**A survey of crystals that contain oxygen by calculated band gaps**

For 13 crystals that contain oxygen, the band gaps listed here were calculated with r2SCAN, using Quantum ESPRESSO. Prior to the calculations, PBE was used to relax the crystal structures. As for the mean atomic mass, it follows from the formula and involves no calculation.

| crystal | band gap (eV) | mean atomic mass (u) |
|---|---|---|
| SiO2 (P3_221) | 6.234 | 20 |
| SiO2 (P6_222) | 6.077 | 20 |
| Mg2SiO4 (I4/mmm) | 4.285 | 20 |
| TiSiO4 (P2) | 4.184 | 23 |
| LiNiBrO6 (P312) | 1.202 | 27 |
| SrTiO3 (R3m) | 2.642 | 37 |
| Nb2O5 (Pbam) | 2.898 | 38 |
| ZnO (rock salt) | 1.351 | 41 |
| Sr2MnCoO5 (P4/mmm) | 0.000 | 41 |
| MgZnCdO3 (P3m1) | 0.894 | 42 |
| BaTiO3 (P4mm) | 2.290 | 47 |
| Sr2HfRuO6 (P4/mbm) | 0.000 | 55 |
| NaLiTa2O4 (P-3m1) | 1.817 | 57 |

Among the 4 crystals that contain silicon, the mean band gap is 5.195 eV, compared with 1.455 eV for the remaining ones. In general, a higher mean atomic mass goes with a smaller band gap, though not in every case. One exception is NaLiTa2O4: its mean atomic mass is higher than that of Sr2MnCoO5 (57 u against 41 u), yet its band gap, 1.817 eV, is larger than that of Sr2MnCoO5, 0.000 eV.